Computed distance to the site's neighbours and change in volume per atom for molybdenum-doped crystals

This table lists 17 molybdenum-doped crystals with their distance to the site's neighbours and change in volume per atom. All values were calculated with PET-OMat-S in UPET 0.3.1.

```
crystal,crystal structure,defect,mean distance to neighbours (Å),change in volume (%)
HfTaCN,Cm,"Mo-doped, cell of 24 atoms",2.2173,-1.8
HfRh3,Cu3Au type,"Mo-doped, cell of 32 atoms",2.7251,-0.8
Nb3Au2,I4/mmm,"Mo-doped, cell of 25 atoms",3.0351,-0.6
TaNb2N3,P-6m2,"Mo-doped, cell of 24 atoms",2.2118,-0.6
Ta5Si3,P6_3/mcm,"Mo-doped, cell of 32 atoms",2.6102,-0.6
TiTaSi4,F222,"Mo-doped, cell of 36 atoms",2.8514,-0.4
MgTa2O6,P4_2/mnm,"Mo-doped, cell of 36 atoms",1.9946,-0.4
In2O3,Ia-3,"Mo-doped, cell of 40 atoms",2.1725,-0.3
TaAlO4,P2/c,"Mo-doped, cell of 24 atoms",2.0060,-0.3
Au,fcc,"Mo-doped, cell of 27 atoms",2.9100,-0.2
Nb2W2CN3,Pm,"Mo-doped, cell of 24 atoms",2.2190,-0.1
WS3,ReO3 type,"Mo-doped, cell of 32 atoms",2.3435,0.0
WB2,P6_3/mmc,"Mo-doped, cell of 48 atoms",2.3512,0.0
TaRe,Cmmm,"Mo-doped, cell of 32 atoms",2.7782,0.2
TiSiN2,R-3m,"Mo-doped, cell of 28 atoms",2.2491,0.7
Ta2VB6,R-3m,"Mo-doped, cell of 36 atoms",2.4341,0.8
AlCo,CsCl type,"Mo-doped, cell of 32 atoms",2.4810,1.5
```

Between change in volume per atom and distance to the site's neighbours there is no evident trend across the listed crystals. A mean distance to the site's neighbours of 2.0577 Å is found for the 3 crystals that contain oxygen, and one of 2.5298 Å for all others. The largest distance to the site's neighbours in the table belongs to Mo-doped Nb3Au2, at 3.0351 Å, and the smallest to Mo-doped MgTa2O6, at 1.9946 Å.